### Volume per atom and effective hole mass across crystals that contain indium

I ran PBE+D3(BJ) calculations in GPAW on 15 crystals that contain indium, and the table below collects their volume per atom and effective hole mass.

```
crystal         structure  volume per atom (Å³)  hole mass (mₑ)
GaInS2                R3m                 23.67           0.303
GaInS2                 Pm                 23.71           0.318
Ga7InSe4S4             Cm                 23.81           0.298
GaInS2             P6_3mc                 23.83           0.308
Ga3InSe2S2             Pm                 24.38           0.275
Ga4In2Se3S3            Cm                 24.57           0.265
Ga6In2Se5S3          P3m1                 24.59           0.265
GaInSeS                Cm                 25.32           0.240
Ga5InSe6               Cm                 25.33           0.189
AlIn2As2P              Cm                 25.38           0.125
GaInSe2             P-6m2                 26.68           0.159
GaIn3Se3S              Cm                 27.14           0.179
Al5Ga2InTe3Se5         Pm                 27.31           0.288
In6TeSe2S3             Cm                 28.50           0.153
AlGa2In5Te3Se5         Pm                 29.62           0.128
```

Where the effective hole mass is larger, the volume per atom is usually smaller. Compare Al5Ga2InTe3Se5 with GaInSeS: Al5Ga2InTe3Se5 has the larger effective hole mass (0.288 mₑ versus 0.240 mₑ), but a volume per atom (27.31 Å³) that is larger than that of GaInSeS (25.32 Å³).

I find another exception in GaIn3Se3S and AlIn2As2P: GaIn3Se3S has the larger effective hole mass of the two (0.179 mₑ versus 0.125 mₑ) and still shows a larger volume per atom (27.14 Å³ versus 25.38 Å³). The largest volume per atom in the table belongs to AlGa2In5Te3Se5, at 29.62 Å³, and the smallest to GaInS2 (R3m), at 23.67 Å³.